Volume per atom, elastic constant C44 and elastic constant C13 in crystals that contain indium

The table lists the volume per atom, elastic constant C44 and elastic constant C13 of 14 crystals that contain indium, calculated with PET-OMAD-S in UPET 0.3.1.

```
crystal      structure  volume per atom (Å³)  C44 (GPa)  C13 (GPa)
Ga4In3As5N2        R3m                21.324         16       42.6
GaInCdTe4          I-4                32.592         22       21.1
InAgS2           I-42d                23.892         22       54.7
GaIn3As2P2         R3m                25.459         25       35.4
ZnGaInSe4          I-4                24.817         27       26.2
Zn2InAgSe4       I-42m                24.712         29       49.0
In2CuAsS2        I-4m2                23.105         30       54.0
InAlSb2          P-4m2                31.720         31       35.9
ScIn2N3           P3m1                15.049         38       87.5
In6PN5            P31m                16.871         38       75.0
InAg6Au         P4/mmm                17.188         45       96.0
InAuPd2          P-3m1                16.684         52      127.8
AlInO3        P6_3/mmc                10.935        112      129.5
YSc3InN5          I4mm                12.124        129      104.2
```

The table shows a tendency for the elastic constant C44 to rise with the elastic constant C13. Contrary to this tendency, the elastic constant C44 of InAgS2 (22 GPa) is lower than that of InAlSb2 (31 GPa), even though the elastic constant C13 of InAgS2 (54.7 GPa) is higher than that of InAlSb2 (35.9 GPa).